We calculated the minimum direct gap and effective hole mass of 8 crystals of space group R3m with PBE+D3, using SIESTA 5.4.2. The table collects the results. Before these calculations, the structures had been relaxed with PBEsol.

```
crystal	minimum direct gap (eV)	hole mass (mₑ)
AlInCdO4	1.1	2.7
Al4GaSb3P2	0.3	0.2
MgZn4S5	2.6	0.5
Mg2Cd2HgS5	1.2	0.4
AlGa4Sb5	0.3	0.1
MgZn3HgS5	1.2	0.5
Zn5SeS4	2.0	0.4
GaBSbAs	1.0	0.2
```

Crystals with a larger minimum direct gap mostly have a larger effective hole mass too. AlInCdO4 and Zn5SeS4 are one counterexample. The minimum direct gap of Zn5SeS4 (2.0 eV) is larger than that of AlInCdO4 (1.1 eV), but the effective hole mass of Zn5SeS4 (0.4 mₑ) is smaller than that of AlInCdO4 (2.7 mₑ). The effective hole mass ranges from 0.1 mₑ for AlGa4Sb5 up to 2.7 mₑ for AlInCdO4. Of the crystals here, 3 contain gallium. The effective hole mass averages 0.2 mₑ among them and 0.9 mₑ among the rest.

Not all of these crystals are necessarily makeable, and the calculations do not show which are. Some exist only on paper.